**Mean nearest-neighbour distance and minimum direct gap: results for crystals of space group P-4m2**

For 8 crystals of space group P-4m2, mean nearest-neighbour distance and minimum direct gap were calculated with PBE+D3(BJ) using GPAW. The results are listed below.

```
crystal	mean nearest-neighbour distance (Å)	minimum direct gap (eV)
Pb2TeSe	3.005	0.79
LiAlI4	2.692	0.17
Zn2TeSe	2.513	1.02
LiCuBr2	2.493	1.79
LiAlBr4	2.491	0.71
Al3InAs2P2	2.430	1.30
Al2AsP	2.395	1.44
LiAlCl4	2.327	1.83
```

At the top of the mean nearest-neighbour distance range is Pb2TeSe with 3.005 Å. At the bottom is LiAlCl4 with 2.327 Å. Mean nearest-neighbour distance generally runs against minimum direct gap: crystals whose minimum direct gap is larger mostly have a smaller mean nearest-neighbour distance. An exception: Zn2TeSe has a minimum direct gap of 1.02 eV against 0.71 eV for LiAlBr4, so the larger value, but a mean nearest-neighbour distance of 2.513 Å against 2.491 Å, which is larger.